Computed maximum atomic spin moment and gap between filled and empty levels for point defects in crystals that contain oxygen

The table gives the maximum atomic spin moment and gap between filled and empty levels calculated for 8 point defects in crystals that contain oxygen. The calculations were performed with VASP at the PBEsol level. All calculations were performed on geometries previously relaxed with PBE.

\begin{tabular}{lrrrr}
\hline
crystal & crystal structure & defect & max. spin moment of an atom (μB) & gap between filled and empty levels (eV) \\
\hline
Na2SeO4 & Fddd & Se vacancy, cell of 27 atoms & 1.2 & 1.91 \\
ZrHfSi2O8 & I-4 & Si vacancy (site 1 of 2), cell of 23 atoms & 0.6 & 0.40 \\
TiO2 & P3\_121 & P-doped, cell of 27 atoms & 0.3 & 0.63 \\
YScB2O6 & R-3 & Y vacancy, cell of 39 atoms & 0.3 & 0.00 \\
ZnSiO3 & C2/m & Zn vacancy, cell of 29 atoms & 0.2 & 0.00 \\
SnO2 & P3\_121 & 11.1\% Ga & 0.2 & 0.05 \\
SrWO4 & I4\_1/a & Sr vacancy, cell of 23 atoms & 0.2 & 0.00 \\
KIO3 & P1 & 25\% Si & 0.2 & 0.00 \\
\hline
\end{tabular}

A larger gap between filled and empty levels is generally accompanied by a larger maximum atomic spin moment, although the trend is not strict. A deviation is observed for SnO2 with 11.1% Ga compared with the Y vacancy in YScB2O6. Its gap between filled and empty levels is larger (0.05 eV against 0.00 eV), but its maximum atomic spin moment (0.2 μB) is smaller than that of the Y vacancy in YScB2O6 (0.3 μB).